Listed below are 18 crystals that contain sodium together with their band gaps. The values come from HSE03 calculations performed in VASP. All calculations start from structures relaxed with PBE. The mean atomic mass column follows from the formula of each crystal and is included for reference.

| crystal | structure | mean atomic mass (u) | band gap (eV) |
|---|---|---|---|
| Na2InAuP2 | P-4m2 | 70 | 0.00 |
| Na2ScTe2F | Cmmm | 61 | 0.78 |
| NaAu2Br2Cl | P3m1 | 102 | 0.83 |
| Na3P | P6_3/mmc | 25 | 0.86 |
| Na2LiInP2 | P-4m2 | 38 | 1.00 |
| NaCrSe2 | C2/m | 58 | 1.16 |
| NaGe3P3 | Pmc2_1 | 48 | 1.58 |
| NaBiS2 | Fdd2 | 74 | 1.59 |
| K5NaSe3 | P-62m | 51 | 1.76 |
| NaLiS2 | P-6m2 | 24 | 2.01 |
| NaLiS2 | P3m1 | 24 | 2.02 |
| K5NaS3 | P-62m | 35 | 2.08 |
| Na5ICl4 | P4/mmm | 38 | 3.61 |
| KNaNb2O6 | R3m | 34 | 3.65 |
| Na2BrCl | R-3m | 40 | 5.16 |
| Na2SiO3 | Cmc2_1 | 20 | 5.26 |
| NaLiCl2O8 | Amm2 | 19 | 7.07 |
| NaLiB2O4 | C2 | 14 | 8.27 |

The mean atomic masses and band gaps broadly run against each other: where the mean atomic mass is higher, the band gap is mostly smaller. A case that does not fit is the comparison of K5NaSe3 (mean atomic mass 51 u, band gap 1.76 eV) with Na3P (mean atomic mass 25 u, band gap 0.86 eV), where the higher mean atomic mass is accompanied by a larger band gap. A second departure is seen for Na2BrCl relative to NaLiS2 (P-6m2): the mean atomic mass of Na2BrCl is higher, 40 u versus 24 u, whereas its band gap is larger, 5.16 eV versus 2.01 eV. The 4 crystals that contain oxygen have a mean band gap of 6.06 eV, compared with 1.75 eV for the others. Among the crystals listed, NaLiB2O4 has the largest band gap, at 8.27 eV, while Na2InAuP2 has the smallest, at 0.00 eV.